Computed transverse speed of sound, elastic constant C12, volume per atom and longitudinal speed of sound of crystals of the Cu3Au type

Computed values of the transverse speed of sound, elastic constant C12, volume per atom and longitudinal speed of sound are given for 15 crystals of the Cu3Au type. We used PBEsol within VASP 6.6.1.

```
crystal,transverse speed of sound (km/s),C12 (GPa),volume per atom (Å³),longitudinal speed of sound (km/s)
Pt3Ru,2.49,245,14.6,4.88
NbPt3,2.22,229,15.4,4.68
Ru3Sb,2.50,223,14.9,5.49
Mn3Pt,3.88,204,11.6,6.54
FePd3,2.66,168,14.0,5.23
VPd3,3.00,168,14.1,5.61
MnNi3,3.45,159,10.8,6.22
Mn3Sb,3.43,149,13.3,6.13
Al3Ir,2.88,125,14.2,5.65
LaPd3,2.26,100,17.9,4.37
Ag3Hg,1.51,99,17.6,3.45
Cd3Au,1.06,77,19.2,3.03
LuGa3,2.23,49,17.8,3.92
YGa3,2.57,47,18.6,4.50
La3Mg,1.88,23,31.7,3.24
```

Among these crystals, the volume per atom is largest for La3Mg (31.7 Å³). It is smallest for MnNi3 (10.8 Å³). Crystals with a larger volume per atom tend to have a lower longitudinal speed of sound. The trend is not strict. YGa3 and Ag3Hg form an exception. YGa3 leads in volume per atom, with 18.6 Å³ against 17.6 Å³. Its longitudinal speed of sound is higher nonetheless, with 4.50 km/s against 3.45 km/s. For the 3 crystals that contain manganese, the volume per atom averages 11.9 Å³. For the others, it averages 17.5 Å³.